**Crystals of space group Fd-3m: minimum direct gaps**

For 8 crystals of space group Fd-3m, I ran PBEsol calculations in PySCF and collected the minimum direct gaps in the table below. All geometries come from an earlier relaxation with LDA. The mean atomic mass follows from the formula alone and was not computed.

```
crystal  minimum direct gap (eV)  mean atomic mass (u)
SnO2                       1.832                    50
Zr3N4                      0.605                    47
Ge3N4                      2.179                    39
GeO2                       2.630                    35
TiO2                       3.324                    27
Si3N4                      3.307                    20
SiO2                       6.838                    20
CO2                        4.663                    15
```

There is a tendency for the mean atomic mass to be lower where the minimum direct gap is larger. SnO2 and Zr3N4 go against this: the minimum direct gap of SnO2 is larger (1.832 eV against 0.605 eV), yet its mean atomic mass is higher (50 u against 47 u).

SiO2 has the largest minimum direct gap in the table at 6.838 eV, and Zr3N4 the smallest minimum direct gap at 0.605 eV. For CO2 4.663 eV, SiO2 6.838 eV, GeO2 2.630 eV, SnO2 1.832 eV, where only one element moves down the group, the minimum direct gap goes up at some steps and down at others.